Below we give the maximum atomic spin moment and density of states near the Fermi level for 13 single layers, as calculated with PBE in GPAW. The geometries stem from an earlier relaxation at the PBEsol level.

| crystal | max. spin moment of an atom (μB) | DOS within 0.2 eV of the Fermi level (states/eV per atom) |
|---|---|---|
| ZnFePBr | 2.47 | 0.48 |
| TiTaS4 | 0.20 | 0.64 |
| VSbP2Cl2 | 1.31 | 0.60 |
| FeICl | 3.33 | 0.85 |
| MoGeTe3 | 2.01 | 0.52 |
| CdFePBr | 2.65 | 0.41 |
| VMn2SbS5 | 3.97 | 0.52 |
| FeRuTeC | 1.24 | 0.81 |
| CrWGe2Te6 | 2.79 | 0.46 |
| VAsBr | 0.38 | 0.90 |
| V2SeS3 | 0.26 | 0.71 |
| VTeSe | 0.87 | 0.30 |
| CrWSn2Te6 | 2.74 | 0.75 |

The maximum atomic spin moment ranges from 0.20 μB for TiTaS4 to 3.97 μB for VMn2SbS5. The maximum atomic spin moment and the density of states near the Fermi level show no clear relation in this table. CrWGe2Te6 and CrWSn2Te6 show that a similar maximum atomic spin moment (2.79 μB, 2.74 μB) does not imply a similar density of states near the Fermi level (0.46 states/eV per atom, 0.75 states/eV per atom).